Take 17 crystals that contain oxygen. Their effective electron mass and band gap, as listed below, were obtained from PBE calculations in SIESTA. The structures were relaxed beforehand. That was done with PBEsol. The mean atomic mass is given by the composition. The calculations do not produce it. One thing to remember: band gaps from PBE are usually smaller than measured ones.

\begin{tabular}{lrrr}
\hline
crystal & mean atomic mass (u) & electron mass (mₑ) & band gap (eV) \\
\hline
Mg3AlGaO6 (R3m) & 24 & 0.33 & 3.068 \\
Ca3BiPO8 (R3m) & 38 & 0.29 & 1.429 \\
HfTiSiGeO8 (Imm2) & 38 & 0.58 & 1.360 \\
MgZnCdO3 (P3m1) & 42 & 0.20 & 1.186 \\
LaScO3 (P3m1) & 46 & 1.04 & 3.575 \\
LaYAl2O6 (I-42m) & 38 & 0.64 & 3.687 \\
LiHf2BiO6 (I-42m) & 67 & 0.47 & 2.255 \\
BaSrZr2O6 (Fm-3m) & 50 & 0.48 & 3.199 \\
BaHfCl2O2 (P4mm) & 70 & 0.76 & 2.015 \\
Ca4BiSbO (I4mm) & 72 & 0.19 & 0.882 \\
La2ScAlO6 (I4/m) & 45 & 0.68 & 3.540 \\
NbInPb2O6 (P4/mmm) & 72 & 0.43 & 1.031 \\
WSnO5 (Pm) & 55 & 0.43 & 0.310 \\
YScSi2O7 (C2/m) & 27 & 2.07 & 4.630 \\
Si3CO8 (C2/m) & 19 & 0.71 & 3.045 \\
BaCO3 (Pnma) & 39 & 0.95 & 4.529 \\
ZrHfGeSnO8 (Pmmm) & 49 & 0.32 & 1.200 \\
\hline
\end{tabular}

Put the band gap next to the effective electron mass. Where the band gap is larger, the effective electron mass is mostly larger as well. Mg3AlGaO6 and HfTiSiGeO8 break the pattern. The band gap of Mg3AlGaO6 is larger: 3.068 eV against 1.360 eV. But its effective electron mass is smaller: 0.33 mₑ against 0.58 mₑ.

Likewise for BaSrZr2O6 compared with BaHfCl2O2. The larger band gap belongs to BaSrZr2O6, with 3.199 eV against 2.015 eV. Its effective electron mass should then follow the tendency. Instead it is smaller, with 0.48 mₑ against 0.76 mₑ for BaHfCl2O2. YScSi2O7 has the largest band gap here, 4.630 eV. WSnO5 has the smallest, 0.310 eV.